Calculated density of states near the Fermi level and volume per atom of crystals of two elements

Below are the density of states near the Fermi level and volume per atom of 7 crystals of two elements. They come from rSCAN calculations in VASP. The mean atomic mass is not a calculated result. It follows from the formula.

```
crystal             DOS within 0.2 eV of the Fermi level (states/eV per atom)  mean atomic mass (u)  volume per atom (Å³)
IrSe2 (rutile)                                                            1.1                116.72                20.830
TiAl (P4/nmm)                                                             0.9                 37.42                16.289
HfRh3 (Cu3Au type)                                                        0.8                121.81                14.943
TaGe (zinc blende)                                                        0.7                126.79                24.695
WN (WC type)                                                              0.5                 98.92                10.218
AuBi (P4/mmm)                                                             0.4                202.97                23.694
ZnSe (NiAs type)                                                          0.1                 72.18                18.948
```

Here, knowing the density of states near the Fermi level says little about the mean atomic mass. IrSe2 has the highest density of states near the Fermi level, 1.1 states/eV per atom. ZnSe has the lowest density of states near the Fermi level, 0.1 states/eV per atom.